This table collects r2SCAN+SOC results for the mean nearest-neighbour distance, density and band gap of 8 crystals that contain selenium. I performed the calculations with the unnamed plane-wave code.

```
crystal     structure  mean nearest-neighbour distance (Å)  density (g/cm³)  band gap (eV)
Hg2TeSe           R3m                               2.7085              7.8            0.0
CdPb2Te2Se      P-3m1                               3.0698              7.8            0.2
In2AuBiSe2      I-4m2                               2.6833              7.1            0.0
Cd2TeSe           R3m                               2.7023              5.6            0.4
Zn2TeSe           R3m                               2.5038              5.5            0.8
ZnCd2Se3         P3m1                               2.5519              5.5            1.0
CaZrSeC          P3m1                               2.2622              3.5            1.2
Ca3SiSe          P3m1                               2.9615              2.6            1.1
```

Across the table, the density and the band gap broadly move in opposite directions. An exception: CdPb2Te2Se has a higher density than In2AuBiSe2 (7.8 g/cm³ against 7.1 g/cm³), yet its band gap of 0.2 eV is larger than the 0.0 eV of In2AuBiSe2. The mean band gap is 0.4 eV for the 4 crystals that contain tellurium and 0.8 eV for those that do not.